This entry records the formation energy, band gap and mean nearest-neighbour distance of 13 crystals that contain sulfur. The values came from PBE+rVV10L calculations run in VASP. The column for mean atomic mass came from the chemical formula alone, not from any calculation.

```
crystal             formation energy (eV/atom)  band gap (eV)  mean nearest-neighbour distance (Å)  mean atomic mass (u)
Ti2SeS3 (P3m1)                           -1.16            0.0                               2.4633                    45
TaS2 (R3m)                               -1.12            0.0                               2.4782                    82
ZrWS4 (P-6m2)                            -1.07            0.0                               2.4966                    67
Li2TiCu2S4 (I-42m)                       -0.95            1.4                               2.3233                    35
WMoS4 (P-6m2)                            -0.93            1.0                               2.4134                    68
MoSeS (P-3m1)                            -0.81            0.7                               2.4541                    69
TiSn2S6 (P-3m1)                          -0.75            0.5                               2.5372                    53
TiCu4S4 (I-42m)                          -0.65            1.4                               2.3125                    48
ReWS4 (P-6m2)                            -0.60            0.0                               2.4109                    83
Zn6Te3SeS2 (P31m)                        -0.54            0.3                               2.4487                    77
Bi2SbS3 (P3m1)                           -0.31            0.0                               2.8187                   106
Re2SeS3 (P3m1)                           -0.27            0.0                               2.4222                    91
ReTeS (P6_3mc)                           -0.06            0.0                               2.5110                   115
```

Crystals with a higher formation energy mostly had a higher mean atomic mass as well. TiCu4S4 and TaS2 were one exception. Although TiCu4S4 had the higher formation energy (-0.65 eV/atom, against -1.12 eV/atom for TaS2), its mean atomic mass of 48 u was lower than the 82 u of TaS2. The highest formation energy in the table was found for ReTeS, at -0.06 eV/atom. The lowest formation energy was that of Ti2SeS3, at -1.16 eV/atom. The mean formation energy was -0.31 eV/atom among the 3 crystals that contain rhenium and -0.83 eV/atom among the rest.